# Band gap, ionisation energy and electron affinity of films that contain germanium

This table reports calculated band gap, ionisation energy and electron affinity for 13 films that contain germanium. The calculations used LDA in CP2K 2026.2. Geometries were taken from a prior relaxation with PBEsol.

```
crystal,crystal structure,film,band gap (eV),ionisation energy (eV),electron affinity (eV)
SiGeN2O(001),P2_1,14.4 Å,2.8,6.835,4.026
ZnGeO3(11-20),R-3,5.0 Å,2.0,7.375,5.406
SiGe2Sn(11-20),P3m1,"6.2 Å, H-capped",1.8,4.883,3.073
Si2GeSn(11-20),P3m1,"8.1 Å, H-capped",1.4,4.695,3.327
SiGe3(11-20),P3m1,"9.9 Å, H-capped",1.2,4.269,3.096
Si4GeSn(010),Imm2,"6.0 Å, H-capped",1.1,4.550,3.430
PbGeO3(001),C2/m,20.1 Å,1.1,5.597,4.504
SiGe(110),zinc blende,"15.7 Å, H-capped",0.9,4.264,3.395
Ge4SnTe3Se2(010),Cm,4.1 Å,0.6,4.784,4.162
Si2Ge5C(11-20),P3m1,3.8 Å,0.6,5.000,4.383
Si2Ge3Sn(010),Imm2,"18.2 Å, H-capped",0.5,3.986,3.482
Si2GeC(100),Pmn2_1,6.8 Å,0.3,4.942,4.605
Si3Ge4C(010),Cm,9.4 Å,0.2,4.888,4.674
```

The electron affinity ranges from 3.073 eV for SiGe2Sn(11-20) to 5.406 eV for ZnGeO3(11-20). The data show a tendency for the electron affinity to be larger in crystals whose ionisation energy is higher. Comparing SiGe2Sn(11-20) with Si2Ge3Sn(010) gives a counterexample. The ionisation energy of SiGe2Sn(11-20) (4.883 eV) exceeds that of Si2Ge3Sn(010) (3.986 eV), while the electron affinity of SiGe2Sn(11-20) (3.073 eV) is smaller than that of Si2Ge3Sn(010) (3.482 eV). Averaged over the 10 crystals that contain silicon, the electron affinity is 3.749 eV. For the remaining crystals, the mean is 4.691 eV.